**Table of electron affinity, band gap and ionisation energy for films that contain tellurium**

For 11 films that contain tellurium, the electron affinity, band gap and ionisation energy were calculated with r2SCAN, using VASP 6.6.1. The results are given in the table below. Prior to the calculations, each crystal structure had been relaxed with PBEsol.

```
crystal            crystal structure                    film  electron affinity (eV)  band gap (eV)  ionisation energy (eV)
Ge2SnTe2Se(010)                   Cm                  10.4 Å                   4.112           0.54                    4.65
HfPt2TeSe5(010)                   Cm                   3.8 Å                   4.995           0.62                    5.62
ZnNiAs2Te2(100)               Pmn2_1                   4.3 Å                   4.385           0.69                    5.07
TlBiTeSe(11-20)                  R3m                   8.7 Å                   3.643           1.09                    4.73
Pb5TeSe4(110)                   C2/m                   8.2 Å                   3.576           1.23                    4.80
MgZnHg3Te5(100)                 Imm2                   6.8 Å                   3.884           1.27                    5.16
Sn2TeS(010)                       Cm                   4.3 Å                   3.600           1.37                    4.97
MgCd4Te3Se2(100)               I-4m2                   6.7 Å                   3.669           1.77                    5.44
MgCdTeS(11-20)                     –  8 Å, Te at the surface                   3.507           1.78                    5.29
MgCd3Te2S2(11-20)                R3m                   6.5 Å                   3.664           2.13                    5.79
ZnCd3Te4(010)                     Cm                   4.5 Å                   2.958           2.81                    5.77
```

On the whole, a larger band gap goes together with a smaller electron affinity in this table. The tendency does not hold for every pair. For MgCd4Te3Se2(100), the band gap is larger than for Pb5TeSe4(110) (1.77 eV and 1.23 eV), but the electron affinity is larger (3.669 eV and 3.576 eV).

Separating the 4 crystals that contain cadmium from the rest gives a mean band gap of 2.12 eV for the former and 0.97 eV for the latter. The largest band gap in the table belongs to ZnCd3Te4(010), at 2.81 eV, and the smallest to Ge2SnTe2Se(010), at 0.54 eV.